This table gives the product of resistivity and mean free path, minimum optical phonon frequency and phonon-limited resistivity at 300 K of 13 crystals of two elements, as obtained from PBEsol calculations carried out in the unnamed code.

| crystal | structure | resistivity × mean free path (×10⁻¹⁶ Ω m²) | min. optical phonon at Γ (cm⁻¹) | resistivity from phonons at 300 K (μΩ cm) |
|---|---|---|---|---|
| In2Ag | antifluorite | 10.02 | 106.8 | 7.51 |
| Al3Pt2 | P-3m1 | 17.11 | 110.5 | 6.17 |
| IrMo | Pmma | 6.67 | 111.1 | 10.13 |
| RhRu | P-3m1 | 4.97 | 116.5 | 8.78 |
| Al3Cu2 | P-3m1 | 13.13 | 126.1 | 7.39 |
| WMo3 | P2/m | 6.45 | 141.4 | 5.44 |
| CuRu3 | P4/mmm | 5.06 | 144.7 | 17.89 |
| Nb2Ru | I4/mmm | 8.08 | 145.2 | 36.35 |
| Al3Pd2 | P-3m1 | 13.93 | 147.2 | 6.32 |
| CuMo | P4/mmm | 5.94 | 166.2 | 10.19 |
| V2Mo | cubic Laves | 11.74 | 185.8 | 19.89 |
| V3Mo2 | R-3m | 7.41 | 207.7 | 11.60 |
| NbMo3 | Fm-3m | 6.92 | 217.2 | 5.70 |

At the two ends of the range in minimum optical phonon frequency are NbMo3, with 217.2 cm⁻¹, and In2Ag, with 106.8 cm⁻¹. We find no clear connection between the minimum optical phonon frequency and the phonon-limited resistivity at 300 K for these crystals. The 6 crystals that contain molybdenum have a mean minimum optical phonon frequency of 171.6 cm⁻¹, compared with 128.1 cm⁻¹ for the remaining crystals. The minimum optical phonon frequency hardly distinguishes Nb2Ru (145.2 cm⁻¹) from Al3Pd2 (147.2 cm⁻¹), but the phonon-limited resistivity at 300 K does: 36.35 μΩ cm against 6.32 μΩ cm.